### Films that contain nitrogen: electron affinity and band gap

For 12 films that contain nitrogen we calculated the electron affinity and band gap with LDA, using SIESTA. The results are collected in the table below. The geometries were taken from earlier relaxations performed with PBE.

```
crystal           crystal structure    film  electron affinity (eV)  band gap (eV)
AlBN2(11-20)                    R3m   5.7 Å                   2.937           2.67
ScAlN2(11-20)                  P3m1   6.7 Å                   2.158           2.36
Al2PN(11-20)                   P3m1   7.0 Å                   3.939           1.46
MgGeN2(100)                  Pna2_1  13.9 Å                   3.655           1.28
Ga3InN4(010)                     Cm   8.3 Å                   4.736           1.04
AlGaIn2N4(11-20)               P3m1   6.7 Å                   4.777           0.95
Al2GaInN4(010)                   Cm   4.9 Å                   4.579           0.95
In4AsP2N(11-20)                 R3m   8.2 Å                   4.526           0.74
Ge2SiN4(010)                 P2_1/m   4.6 Å                   5.712           0.46
Nb3N5(001)                     Cmcm   5.2 Å                   5.158           0.38
ZnGeN2(11-20)                   R3m   9.7 Å                   5.335           0.29
MgAl2N2(11-20)                 R-3m   4.5 Å                   3.661           0.25
```

AlBN2(11-20) shows the largest band gap (2.67 eV) and MgAl2N2(11-20) the smallest (0.25 eV). A larger band gap is, on the whole, accompanied by a smaller electron affinity. AlGaIn2N4(11-20) and MgAl2N2(11-20) depart from this pattern: with 0.95 eV against 0.25 eV, AlGaIn2N4(11-20) has the larger band gap, yet its electron affinity of 4.777 eV is larger than the 3.661 eV found for MgAl2N2(11-20). The mean band gap is 1.44 eV for the 6 crystals that contain aluminium and 0.70 eV for those that do not.